Below are PBE values of volume per atom and density for 10 crystals of space group P1 that contain oxygen, obtained with VASP. Mean atomic masses are taken from the formulas rather than computed.

<table>
<tr><th>crystal</th><th>volume per atom (Å³)</th><th>density (g/cm³)</th><th>mean atomic mass (u)</th></tr>
<tr><td>TaPbO4</td><td>14.05</td><td>8.91</td><td>75.36</td></tr>
<tr><td>Hf3WO9</td><td>13.73</td><td>8.03</td><td>66.41</td></tr>
<tr><td>Cd3CuO</td><td>17.27</td><td>8.02</td><td>83.36</td></tr>
<tr><td>In8O11</td><td>13.87</td><td>6.90</td><td>57.61</td></tr>
<tr><td>Zr3SnO8</td><td>12.14</td><td>5.93</td><td>43.36</td></tr>
<tr><td>NaLaMnMoO6</td><td>14.87</td><td>4.57</td><td>40.88</td></tr>
<tr><td>HfSi2O6</td><td>16.00</td><td>3.81</td><td>36.74</td></tr>
<tr><td>Mg8O7</td><td>10.35</td><td>3.28</td><td>20.43</td></tr>
<tr><td>Al6O</td><td>14.92</td><td>2.83</td><td>25.41</td></tr>
<tr><td>CaAl4O</td><td>19.69</td><td>2.31</td><td>27.33</td></tr>
</table>

Crystals with a higher mean atomic mass mostly have a higher density as well. Compared with Mg8O7, CaAl4O has a higher mean atomic mass, 27.33 u against 20.43 u, but a lower density, 2.31 g/cm³ against 3.28 g/cm³. Although its atoms are heavier, CaAl4O is the less dense of the two. Its volume per atom is 19.69 Å³, against 10.35 Å³ for Mg8O7. Among these crystals, TaPbO4 shows the highest density and CaAl4O the lowest, with 8.91 g/cm³ and 2.31 g/cm³.